## Volume per atom, Debye temperature and elastic constant C33 in a set of crystals of space group P6_3/mmc

Calculations with MACE-MPA-0, performed in MACE 0.3.16, provide the volume per atom, Debye temperature and elastic constant C33 of the 14 crystals of space group P6_3/mmc tabulated below.

```
crystal,volume per atom (Å³),elastic Debye temperature (K),C33 (GPa)
LaMoGe3,20.06,320.25,175.1
Zn2In2O5,13.52,380.40,201.8
GaInS3,21.51,303.88,146.7
PbBiO2,20.28,210.53,229.2
V3AlC2,10.94,753.17,392.9
Ti2InB,15.96,411.48,215.0
Zn4AlInO7,12.02,441.91,244.2
Ti2Al3C4,10.91,863.09,314.2
Li2AgP,15.83,326.32,97.3
W2GeC,13.00,338.68,322.9
HfTa3C2,14.26,278.63,399.3
Hf2InN,16.80,332.02,283.8
ThAl3,21.02,315.88,163.9
ThPt3,19.19,221.32,223.3
```

Among the entries, Ti2Al3C4 has the highest Debye temperature, at 863.09 K, and PbBiO2 has the lowest Debye temperature, at 210.53 K. In general, the volume per atom is smaller where the Debye temperature is higher. A counterexample is provided by LaMoGe3 and HfTa3C2. The former has the higher Debye temperature, 320.25 K as opposed to 278.63 K, but the larger volume per atom, 20.06 Å³ as opposed to 14.26 Å³. Averaged over the 4 crystals that contain aluminium, the Debye temperature is 593.51 K. The average for the other crystals is 312.35 K.